# Density, density of states near the Fermi level and mean nearest-neighbour distance of crystals of space group Pmma that contain tin

This table brings together 7 crystals of space group Pmma that contain tin and reports their density, density of states near the Fermi level and mean nearest-neighbour distance, which we compute with PBEsol in GPAW 26.7.0.

```
crystal	density (g/cm³)	DOS within 0.2 eV of the Fermi level (states/eV per atom)	mean nearest-neighbour distance (Å)
CoAuSn2	10.7	0.50	2.5697
NiCuSn2	8.6	0.43	2.5442
InCuSn2	7.4	0.41	2.7020
SnC	6.3	0.37	2.0282
SnPb	7.2	0.18	2.8790
Si3Sn	3.7	0.15	2.4157
GeSn	5.6	0.09	2.5907
```

A higher density usually goes with a higher density of states near the Fermi level, although the trend is not strict. Compare SnPb with SnC: the density of SnPb, 7.2 g/cm³, exceeds that of SnC, 6.3 g/cm³, yet the density of states near the Fermi level of SnPb, 0.18 states/eV per atom, is lower than the 0.37 states/eV per atom of SnC. Of all entries, CoAuSn2 shows the highest density of states near the Fermi level (0.50 states/eV per atom), while GeSn shows the lowest (0.09 states/eV per atom).